**Crystals of three elements and their refractive index, static permittivity, effective electron mass and effective hole mass**

Each of the 15 crystals of three elements below appears with its refractive index, static permittivity, effective electron mass and effective hole mass, computed with LDA in VASP.

```
crystal         structure  long-wavelength refractive index  static relative permittivity  electron mass (mₑ)  hole mass (mₑ)
BaLiH3   cubic perovskite                              2.34                         13.12                 0.4            0.30
Ca2ZnO3             P-3m1                              2.07                         18.94                 0.4            0.85
Cs5KCl6              C2/m                              1.76                          9.97                 0.5            1.10
Mg3ZnS4              P3m1                              2.15                          7.21                 0.2            0.58
Sr3P2O8              R-3m                              1.80                         18.51                 0.5            1.82
NaLaO2               R-3m                              1.97                         18.74                 0.5            1.18
CdZnS2              P-4m2                              2.52                          9.35                 0.1            0.30
LuAlO3                R32                              2.00                         15.13                 0.4            1.61
Mg4ZnO5              Immm                              1.86                         11.30                 0.4            2.09
Li3PSe4             I-42m                              2.37                          7.96                 0.9            0.86
LuGaO3                R3c                              2.11                         14.98                 0.4            4.00
AlAuO2               R-3m                              2.99                         13.13                 0.6            0.37
Zr2SN2           P6_3/mmc                              3.13                         21.75                 0.4            0.45
Li2CN2             I4/mmm                              1.68                          4.99                 0.7            1.05
Si3GeO8              Immm                              1.90                         10.98                 0.5            1.23
```

The refractive index ranges from 1.68 for Li2CN2 to 3.13 for Zr2SN2. Across the table, effective hole mass and refractive index tend to move in opposite directions: where the effective hole mass is larger, the refractive index is mostly lower. One case against the tendency: LuGaO3, with a larger effective hole mass than Li2CN2 (4.00 mₑ against 1.05 mₑ), has a refractive index of 2.11, which is higher than the 1.68 of Li2CN2.